# Calculated band gaps for a set of crystals that contain oxygen

Calculations with WC in FLEUR MaX-R8.1 provided the band gaps of the 13 crystals that contain oxygen collected in the following table. The crystal structures used in these calculations had previously been relaxed with r2SCAN. The mean atomic mass requires no calculation of the crystal, since it is fixed by the chemical formula.

| crystal | mean atomic mass (u) | band gap (eV) |
|---|---|---|
| MgZn2O3 (P3m1) | 33.8 | 1.2 |
| NbPbNO2 (P4/mmm) | 69.2 | 0.0 |
| LiSbO3 (R-3) | 35.3 | 3.1 |
| MgZnO2 (P-4m2) | 30.4 | 1.9 |
| NaLaHf2O6 (P4/mmm) | 61.5 | 3.5 |
| Ca2Ni2O5 (P4/mmm) | 30.8 | 0.0 |
| LaCuO3 (cubic perovskite) | 50.1 | 0.0 |
| CdO (P4_2/mnm) | 64.2 | 0.0 |
| NaLaSn2O6 (P4/mmm) | 49.5 | 1.6 |
| IrO2 (Pa-3) | 74.7 | 0.0 |
| SrTi2SnO6 (P4/mmm) | 39.8 | 1.5 |
| Mg5ZnO6 (P4/mmm) | 23.6 | 2.8 |
| LaAgO2 (P6_3/mmc) | 69.7 | 2.9 |

Within this table, the band gap and the mean atomic mass show no clear relation to each other.